The table holds 14 crystals of space group R-3m. It lists their minimum direct gaps. Elk 10.4.9 was used to compute these with PBEsol. Before these calculations, the structures had been relaxed with r2SCAN. The mean atomic mass is a property of the formula. The calculations do not produce it.

```
crystal  mean atomic mass (u)  minimum direct gap (eV)
LiInO2                  38.44                     2.51
AgBiO2                  87.21                     1.98
B                       10.81                     1.82
AgGaS2                  60.43                     1.14
TaAgN2                  79.21                     1.15
CaHgO2                  68.17                     2.87
ScGaN2                  35.67                     1.21
InAgO2                  63.67                     0.96
TaCuN2                  68.13                     0.81
Y3InN4                  54.70                     1.39
BP                      20.89                     2.35
RbLaS2                  72.12                     2.75
LiInS2                  46.47                     1.79
LiInSe2                 69.93                     1.02
```

The largest minimum direct gap belongs to CaHgO2, with 2.87 eV. The smallest belongs to TaCuN2, with 0.81 eV. Knowing the mean atomic mass does not help to predict the minimum direct gap for these crystals. CaHgO2 has a mean atomic mass of 68.17 u, and TaCuN2 one of 68.13 u. These are nearly equal. The minimum direct gap is 2.87 eV for CaHgO2 but 0.81 eV for TaCuN2.